This section collects volume per atom and effective electron mass for 9 crystals of space group P-6m2. The values are results of r2SCAN calculations carried out with VASP. Only the mean atomic mass is not a calculated quantity here. It is fixed by the formula.

| crystal | volume per atom (Å³) | electron mass (mₑ) | mean atomic mass (u) |
|---|---|---|---|
| Y2Te2O | 27.798 | 0.54 | 89.80 |
| Lu2BeP2S | 23.596 | 0.57 | 75.49 |
| SrHf2PbO6 | 15.364 | 0.51 | 74.78 |
| BeIn2P2S | 22.752 | 0.38 | 55.44 |
| BaSrMn2O6 | 13.145 | 0.95 | 43.08 |
| CaZnO2 | 13.998 | 0.24 | 34.36 |
| Ca2ZnO3 | 14.891 | 0.36 | 32.26 |
| Na3AgC2O6 | 12.090 | 0.52 | 24.74 |
| SiCO4 | 13.291 | 0.68 | 17.35 |

The volume per atom and the mean atomic mass tend to rise together: a larger volume per atom usually comes with a higher mean atomic mass. An exception is found in Ca2ZnO3 and BaSrMn2O6. The volume per atom is 14.891 Å³ for Ca2ZnO3 and 13.145 Å³ for BaSrMn2O6, so Ca2ZnO3 has the larger volume per atom, while its mean atomic mass, 32.26 u, is lower than that of BaSrMn2O6, 43.08 u. The volume per atom ranges from 12.090 Å³ for Na3AgC2O6 to 27.798 Å³ for Y2Te2O.